Calculated minimum direct gaps of crystals of space group Amm2 that contain oxygen

This table holds calculated minimum direct gaps for 11 crystals of space group Amm2 that contain oxygen. The method is PBEsol, and the program is ABINIT 10.8.3. The structures used here were relaxed with PBE in advance. The column of mean atomic mass follows directly from each formula.

```
crystal,mean atomic mass (u),minimum direct gap (eV)
KNbO3,36,3.05
SrTiO3,37,2.48
Sr2ZrTiO6,41,3.20
SrZrO3,45,3.67
Sr2HfTiO6,50,3.15
Sr2ZrPbO6,57,1.03
Ba2ScTaO6,60,1.72
Ba2HfTiO6,60,3.14
SrHfO3,63,4.02
PbZrO3,69,2.83
HfTiPb2O6,74,2.74
```

Minimum direct gap ranges from 1.03 eV for Sr2ZrPbO6 to 4.02 eV for SrHfO3. Sorting by minimum direct gap leaves the mean atomic mass without a clear pattern. In the series SrTiO3 2.48 eV, SrZrO3 3.67 eV, SrHfO3 4.02 eV, one element moves down its group and the minimum direct gap rises at each step.